**The maximum gap near the Fermi level and change in volume per atom of chlorine-doped crystals**

The table brings together 16 chlorine-doped crystals and their maximum gap near the Fermi level and change in volume per atom, every figure the result of a calculation with PBE+D3(BJ), run in the unnamed code.

| crystal | crystal structure | defect | max. gap near the Fermi level (eV) | change in volume (%) |
|---|---|---|---|---|
| WMo3SeS7 | P3m1 | Cl-doped, cell of 48 atoms | 0.56 | -0.27 |
| SnSeS | P-3m1 | Cl-doped, −0.8% biaxial strain in the (0001) plane, cell of 24 atoms | 0.52 | 0.55 |
| Sn4Se3S5 | Cm | Cl-doped, cell of 24 atoms | 0.62 | 0.81 |
| Bi2Sb2Te5S | Pm | Cl-doped, cell of 40 atoms | 0.26 | 0.64 |
| CdSn2O3 | C2/m | Cl-doped, cell of 36 atoms | 0.88 | 3.74 |
| WS2 | R3m | Cl-doped, cell of 48 atoms | 0.85 | 0.06 |
| ZrSeS | P3m1 | Cl-doped, cell of 27 atoms | 0.55 | -0.52 |
| WMo3Se3S5 | Pm | Cl-doped, cell of 24 atoms | 0.47 | -0.51 |
| HfSe2 | CdI2 type | Cl-doped, cell of 27 atoms | 0.38 | -0.65 |
| SnS2 | CdI2 type | Cl-doped, +1.6% biaxial strain in the (0001) plane, cell of 27 atoms | 1.11 | 1.15 |
| Te6Br2O11 | Cmcm | Cl-doped, cell of 38 atoms | 2.75 | -0.78 |
| W4Te3Se5 | Cm | Cl-doped, cell of 24 atoms | 0.56 | -0.54 |
| ZnSn3O4 | Pmm2 | Cl-doped, cell of 32 atoms | 0.27 | 5.16 |
| MnPbI4 | R-3m | Cl-doped, cell of 24 atoms | 1.33 | -1.39 |
| WSe2 | P6_3/mmc | Cl-doped, −0.5% biaxial strain in the (0001) plane, cell of 24 atoms | 0.69 | -0.32 |
| GaIn3Te2Se2 | P3m1 | Cl-doped, cell of 32 atoms | 0.21 | 0.61 |

The change in volume per atom spans the range from -1.39 % for Cl-doped MnPbI4 to 5.16 % for Cl-doped ZnSn3O4. There is no obvious pattern linking the change in volume per atom to the maximum gap near the Fermi level in this set.